Crystals of space group P3m1 and their formation energies

This table covers formation energies for 13 crystals of space group P3m1. The numbers come from calculations. They were run in Quantum ESPRESSO with rev-vdW-DF2. One column is not computed: the mean atomic mass. It is taken from the formula.

<table>
<tr><th>crystal</th><th>formation energy (eV/atom)</th><th>mean atomic mass (u)</th></tr>
<tr><td>Hf3TiTe6Se2</td><td>-0.76</td><td>125.57</td></tr>
<tr><td>Re2TeSe3</td><td>0.00</td><td>122.82</td></tr>
<tr><td>Sn4Te7Se</td><td>-0.07</td><td>120.58</td></tr>
<tr><td>NbW3Te3Se5</td><td>-0.43</td><td>118.51</td></tr>
<tr><td>WSn3Te5Se3</td><td>0.00</td><td>117.91</td></tr>
<tr><td>HfPd4Te5Se5</td><td>-0.38</td><td>109.14</td></tr>
<tr><td>W2Mo2TeSe7</td><td>-0.56</td><td>103.33</td></tr>
<tr><td>Pt2SeS3</td><td>-0.44</td><td>94.22</td></tr>
<tr><td>ZrMoSnSe6</td><td>-0.64</td><td>86.63</td></tr>
<tr><td>Ge2Sb2Se2S3</td><td>-0.31</td><td>71.43</td></tr>
<tr><td>GeSn8C7</td><td>0.76</td><td>69.15</td></tr>
<tr><td>Al4B2P3N3</td><td>-0.49</td><td>22.04</td></tr>
<tr><td>Al2GaB3N6</td><td>-0.44</td><td>20.01</td></tr>
</table>

In this set, the formation energy does not follow the mean atomic mass in any clear way.